For each of 8 point defects in crystals that contain bismuth, the table gives maximum shift of a host atom, outward shift of the neighbours and defect formation energy. The values come from calculations with MACE-MPA-0, carried out in MACE.

```
crystal	crystal structure	defect	max. shift of a host atom (Å)	mean outward shift of neighbours (Å)	defect formation energy (eV)
AlBiO3	R3c	O vacancy, cell of 39 atoms	0.52	0.181	5.06
Ba6Bi3O2	I4/mmm	O vacancy, cell of 32 atoms	0.37	0.241	4.27
BiSb3Te4Se2	–	Se vacancy (next to 2 Bi and 4 Sb), sheet, cell of 19 atoms	0.27	-0.134	1.38
BiSbSe3	–	Sb-on-Se antisite (next to 3 Sb), sheet, cell of 35 atoms	0.10	-0.076	0.87
ScGeBiTe4	–	Bi-on-Sc antisite, sheet, cell of 28 atoms	0.22	0.165	2.39
AlPd6BBi	P-6	Pd vacancy (10-fold site), cell of 26 atoms	0.40	0.335	1.21
Li2NbBiO6	R3	Li-on-Nb antisite, cell of 40 atoms	0.22	0.125	10.09
Li2Mg2BiAs	Pmm2	Mg vacancy (11-fold site), cell of 35 atoms	0.12	-0.016	1.08
```

Crystals with a larger outward shift of the neighbours tend to have a larger maximum shift of a host atom. Against the trend, the Mg vacancy in Li2Mg2BiAs, although its outward shift of the neighbours (−0.016 Å) is larger than that of the Se vacancy in BiSb3Te4Se2 (−0.134 Å), has a maximum shift of a host atom of 0.12 Å, which is smaller than the 0.27 Å of the Se vacancy in BiSb3Te4Se2. Mean maximum shift of a host atom: 0.37 Å for the 3 crystals that contain oxygen, 0.22 Å for the rest. The energies listed are for neutral defects, with the pure elements as the reservoir for exchanged atoms.